Crystals of space group Im-3m: mean nearest-neighbour distance and density

Listed below are 11 crystals of space group Im-3m together with their mean nearest-neighbour distance and density, as calculated in the unnamed plane-wave code at the PBEsol level. Bear in mind that the mean atomic mass is a property of the formula alone and not an output of the calculations.

```
crystal      mean atomic mass (u)  mean nearest-neighbour distance (Å)  density (g/cm³)
Ta3W5                         183                                 2.76           18.653
Nb3W5                         150                                 2.76           15.282
V3W5                          134                                 2.67           15.249
Ti3W5                         133                                 2.72           14.237
Ta3In5                        140                                 2.95           11.773
Hf4Co7Ge6                      92                                 2.48           11.161
HfV3Co4                        71                                 2.54            9.358
Al4Ni3Ag                       49                                 2.55            6.378
Ba4Zr3TiO12                    53                                 2.21            6.270
Ba4ZrTi3O12                    49                                 2.15            6.225
Al4CoNi3                       43                                 2.47            6.118
```

As a general trend, a crystal with a larger mean nearest-neighbour distance tends to have a higher mean atomic mass too. The trend does not hold for Al4Ni3Ag and Hf4Co7Ge6. Although the mean nearest-neighbour distance of Al4Ni3Ag is larger (2.55 Å against 2.48 Å), its mean atomic mass of 49 u is lower than the 92 u of Hf4Co7Ge6.